This table gives 17 point defects in crystals that contain silicon and their change in volume per atom, maximum gap near the Fermi level and distance to the site's neighbours. All values come from PBEsol calculations run in VASP 6.6.1.

\begin{tabular}{lrrrrr}
\hline
crystal & crystal structure & defect & change in volume (\%) & max. gap near the Fermi level (eV) & mean distance to neighbours (Å) \\
\hline
SiO2 & rutile & 25\% H & 8.5 & 2.3 & 1.863 \\
MgZnSi2O6 & R3 & Bi-doped, cell of 40 atoms & 7.7 & 3.4 & 2.330 \\
SnSiO4 & Cmmm & Bi-doped, +1.5\% biaxial strain in the (001) plane, cell of 24 atoms & 4.9 & 1.1 & 2.186 \\
Si3Ge2SnN8 & Pm & Bi-doped, cell of 28 atoms & 3.2 & 0.8 & 2.152 \\
Mg2SiO4 & spinel & Ga-doped, cell of 28 atoms & 3.0 & 4.4 & 1.856 \\
SiSnC2 & P3m1 & Sb-doped, cell of 32 atoms & 2.4 & 0.5 & 2.171 \\
Al2SiO5 & Pnma & Cd-doped, cell of 32 atoms & 2.4 & 4.2 & 2.086 \\
Si3SnO8 & Cmmm & Ge-doped, cell of 24 atoms & 2.3 & 2.9 & 1.891 \\
Si4Ge5Sn & Cm & Bi-doped, cell of 30 atoms & 2.1 & 0.2 & 2.730 \\
Si9Ge & I-4 & Sb-doped, cell of 30 atoms & 1.6 & 0.4 & 2.576 \\
SiGeSnN4 & Cc & In-doped, cell of 28 atoms & 0.8 & 1.4 & 2.051 \\
SiGe2Sn3N8 & C2/m & Sb-doped, cell of 28 atoms & 0.8 & 1.0 & 2.105 \\
ZnSiN2 & R-3m & Al-doped, cell of 28 atoms & 0.4 & 2.2 & 2.114 \\
Si4Ge & R3m & As-doped, cell of 30 atoms & -0.3 & 0.3 & 2.421 \\
SiC & P6\_3mc & N-doped, cell of 48 atoms & -0.5 & 1.3 & 1.916 \\
Si2SnC3 & P3m1 & N-doped, cell of 24 atoms & -1.0 & 0.6 & 2.040 \\
Si5Ge & C2/m & P-doped, cell of 24 atoms & -1.4 & 0.3 & 2.362 \\
\hline
\end{tabular}

The distance to the site's neighbours and the maximum gap near the Fermi level tend to move in opposite directions. A larger distance to the site's neighbours usually goes with a smaller maximum gap near the Fermi level. The tendency does not hold for Bi-doped MgZnSi2O6 and N-doped Si2SnC3. The distance to the site's neighbours of Bi-doped MgZnSi2O6 is larger: 2.330 Å against 2.040 Å. But its maximum gap near the Fermi level is larger: 3.4 eV against 0.6 eV. The table holds 6 crystals that contain oxygen. The mean maximum gap near the Fermi level is 3.0 eV for these and 0.8 eV for the rest. SiO2 with 25% H and Ga-doped Mg2SiO4 have nearly the same distance to the site's neighbours, 1.863 Å and 1.856 Å. Their maximum gap near the Fermi level differs clearly, at 2.3 eV and 4.4 eV.